Calculations with PBEsol in VASP 6.6.1 give the band gap and effective hole mass of the 6 crystals of four elements listed in the table below. The mean atomic mass needs no calculation of this kind, since the formula determines it.

| crystal | structure | mean atomic mass (u) | band gap (eV) | hole mass (mₑ) |
|---|---|---|---|---|
| Ga3InTl2P6 | P-4m2 | 77 | 0.335 | 0.075 |
| Al3Ga4InAs8 | R3m | 67 | 0.519 | 0.112 |
| Al3GaIn2P6 | P-4m2 | 47 | 1.469 | 0.259 |
| Ti3SnPb2O9 | P4/mmm | 55 | 1.250 | 0.421 |
| TaSn2BiO6 | Amm2 | 72 | 2.057 | 0.662 |
| Cd4SiGeO8 | I-4 | 48 | 1.350 | 1.765 |

A larger effective hole mass mostly goes together with a larger band gap in this table, although some crystals depart from this. Ti3SnPb2O9 is an exception: its effective hole mass is larger than that of Al3GaIn2P6 (0.421 mₑ against 0.259 mₑ), yet its band gap is smaller, 1.250 eV against 1.469 eV. If we separate the 3 crystals that contain indium from the rest, the mean band gap is 0.774 eV in the first group and 1.552 eV in the second. The band gap spans a range from 0.335 eV for Ga3InTl2P6 up to 2.057 eV for TaSn2BiO6.